### Computed minimum direct gaps in crystals that contain chlorine

For 15 crystals that contain chlorine I calculated the minimum direct gaps with HSE06@PBE, using GPAW, and the following table sets out the results. I should add that the structures themselves were relaxed earlier with LDA, not with the method used for these values. The column with the mean atomic mass needs no calculation, since the formula already fixes it.

```
crystal	structure	mean atomic mass (u)	minimum direct gap (eV)
KAuCl4	I4/mcm	63.0	2.856
Li2BiCl5	I4/m	50.0	3.055
BaClF	half-Heusler	63.9	8.034
CsCl	CsCl type	84.2	6.534
Ag2BrCl	R-3m	82.8	2.046
CsICl2	R-3m	82.7	3.584
K2ICl	R-3m	60.1	5.005
Rb2TeCl6	Fm-3m	56.8	3.454
Tl2TeCl6	Fm-3m	83.2	3.334
CsLiPb2Cl6	P4/mmm	76.7	2.240
CaClF	half-Heusler	31.5	8.447
KLiPb2Cl6	P4/mmm	67.3	2.232
CsPb2Cl5	I4/mcm	90.6	4.963
Cs2SnCl6	Fm-3m	66.4	3.888
Rb3ICl2	P-6m2	75.7	4.536
```

If there is a connection between mean atomic mass and minimum direct gap in these crystals, the table does not show it clearly. If I average the minimum direct gap over the 3 crystals that contain lithium, I get 2.509 eV. For the rest the mean is 4.723 eV.